We look at 14 point defects in crystals that contain lanthanum. The table gives their defect formation energy, density of states near the Fermi level and maximum shift of a host atom. The values were calculated in VASP with PBEsol.

```
crystal	crystal structure	defect	defect formation energy (eV)	DOS within 0.4 eV of the Fermi level (states/eV per atom)	max. shift of a host atom (Å)
LaCo2B2	I4/mmm	Co vacancy, cell of 24 atoms	3.4	0.51	0.31
LaAl4Co	Pmma	Al-on-Co antisite, cell of 24 atoms	2.7	0.45	0.20
LaC2	I4/mmm	C interstitial, cell of 25 atoms	1.2	0.34	0.52
LaZnPd2	P6_3/mmc	C interstitial, cell of 33 atoms	2.3	0.45	0.37
La2CuPdSb4	P-4m2	La-on-Pd antisite, cell of 32 atoms	1.4	0.41	0.70
LaHg2	P6/mmm	Hg-on-La antisite, cell of 36 atoms	-0.1	0.68	0.11
La3InN	Pm-3m	In vacancy, cell of 39 atoms	3.3	0.69	0.07
La2BiO2	I4/mmm	O interstitial, cell of 26 atoms	-2.6	0.14	0.40
La4Sb3	I-43d	Sb vacancy, cell of 27 atoms	1.1	1.00	0.09
LaBi	rock salt	Bi interstitial, cell of 33 atoms	2.9	0.35	0.29
LaCu2	P6/mmm	Cu vacancy, cell of 35 atoms	0.5	0.66	0.05
NaLaNi4Si2	P-6m2	Na interstitial, cell of 33 atoms	0.2	0.63	0.43
LaOs4As12	Im-3	Os-on-As antisite, cell of 34 atoms	2.7	0.21	0.16
LaGa2	Cmmm	O interstitial, −2.4% biaxial strain in the (11-20) plane, cell of 25 atoms	-3.8	0.51	0.39
```

In this table, knowing the defect formation energy does not tell us much about the maximum shift of a host atom. Of all the crystals, the Co vacancy in LaCo2B2 has the highest defect formation energy. It is 3.4 eV. At the other end stands the O interstitial in LaGa2, with −3.8 eV.